Distance to the site's neighbours, maximum gap near the Fermi level and substitution energy of point defects in crystals that contain magnesium

Here 9 point defects in crystals that contain magnesium appear with their distance to the site's neighbours, maximum gap near the Fermi level and substitution energy, each computed with PBEsol using VASP.

| crystal | crystal structure | defect | mean distance to neighbours (Å) | max. gap near the Fermi level (eV) | substitution energy (eV) |
|---|---|---|---|---|---|
| MgCuO2 | P2_1/m | Ga-doped, cell of 32 atoms | 1.943 | 0.747 | -2.79 |
| Mg3CdO4 | P4/mmm | F-doped, −1% biaxial strain in the (001) plane, cell of 32 atoms | 2.297 | 0.644 | 1.08 |
| MgGeAs2 | I-42d | Be-doped, cell of 40 atoms | 2.322 | 0.701 | 0.78 |
| Mg2C3 | Pnnm | Y-doped, cell of 40 atoms | 2.408 | 1.331 | -0.20 |
| MgZnO2 | R-3m | Cl-doped, +2.4% biaxial strain in the (0001) plane, cell of 28 atoms | 2.420 | 2.270 | 4.60 |
| Mg3TeSeS | Imm2 | Cl-doped, cell of 30 atoms | 2.678 | 1.674 | 1.23 |
| KNaMg2As2 | Pmm2 | Si-doped, −1.5% biaxial strain in the (100) plane, cell of 24 atoms | 2.708 | 0.847 | 2.37 |
| LiMgP | half-Heusler | Se-doped, cell of 48 atoms | 2.720 | 1.292 | -0.05 |
| CaMg2Bi2 | P-3m1 | Ge-doped, cell of 30 atoms | 2.872 | 0.584 | 0.71 |

Sorting by the distance to the site's neighbours leaves the substitution energy without any clear pattern. The 3 crystals that contain oxygen have a mean distance to the site's neighbours of 2.220 Å, the others one of 2.618 Å. Ga-doped MgCuO2 shows the smallest distance to the site's neighbours, 1.943 Å, and Ge-doped CaMg2Bi2 the largest, 2.872 Å. The distance to the site's neighbours barely separates Y-doped Mg2C3 (2.408 Å) from Cl-doped MgZnO2 (2.420 Å), while the substitution energy does: -0.20 eV against 4.60 eV.

The defects are neutral, and their energies refer to atoms exchanged with the pure elements.